This section reports the gap between filled and empty levels, maximum atomic spin moment and defect formation energy of 17 boron vacancies. The values were computed at the PBEsol level using VASP.

| crystal | crystal structure | defect | gap between filled and empty levels (eV) | max. spin moment of an atom (μB) | defect formation energy (eV) |
|---|---|---|---|---|---|
| BaB2S4 | Cc | B vacancy (3-fold site), cell of 27 atoms | 0.35 | 0.3 | 2.7 |
| LaBN2 | P-1 | B vacancy (site 1 of 3), cell of 23 atoms | 0.09 | 0.2 | 5.6 |
| CsRbB2C14 | Imm2 | B vacancy, cell of 35 atoms | 1.04 | 0.4 | 6.8 |
| CsBC7 | Amm2 | B vacancy, cell of 35 atoms | 0.51 | 0.3 | 6.8 |
| AlInB4N6 | Cm | B vacancy (site 4 of 4), cell of 35 atoms | 0.00 | 0.3 | 6.9 |
| Al3GaB2N6 | Cm | B vacancy (site 2 of 2), cell of 35 atoms | 0.00 | 0.3 | 7.0 |
| AlGaB4N6 | Pm | B vacancy (site 3 of 4), cell of 23 atoms | 0.00 | 0.3 | 7.3 |
| BN | – | B vacancy, sheet, cell of 31 atoms | 0.15 | 0.5 | 7.5 |
| SnPbB2O6 | R-3 | B vacancy, cell of 39 atoms | 0.00 | 0.1 | 9.8 |
| BAsO4 | I-4 | B vacancy, cell of 29 atoms | 1.25 | 0.4 | 10.1 |
| GaPbBO4 | Pnma | B vacancy, cell of 27 atoms | 0.00 | 0.6 | 10.4 |
| MgTiB2O6 | R-3 | B vacancy, cell of 39 atoms | 0.00 | 0.5 | 10.4 |
| GaBO3 | R-3c | B vacancy, cell of 39 atoms | 0.22 | 0.7 | 10.5 |
| BaInBO3F2 | P-62c | B vacancy, cell of 47 atoms | 0.00 | 0.6 | 10.6 |
| InBO3 | R-3c | B vacancy, cell of 39 atoms | 0.45 | 0.7 | 10.8 |
| KBe2BO3F2 | R32 | B vacancy, cell of 35 atoms | 0.13 | 0.8 | 11.6 |
| BPO4 | I-4 | B vacancy, cell of 29 atoms | 0.46 | 0.5 | 11.7 |

No clear trend connects the gap between filled and empty levels with the maximum atomic spin moment here. Among the 3 entries that contain aluminium, the mean gap between filled and empty levels is 0.00 eV. Among the other entries, it is 0.33 eV.

All defects are taken as neutral. The energies are given for atoms exchanged with the pure elements.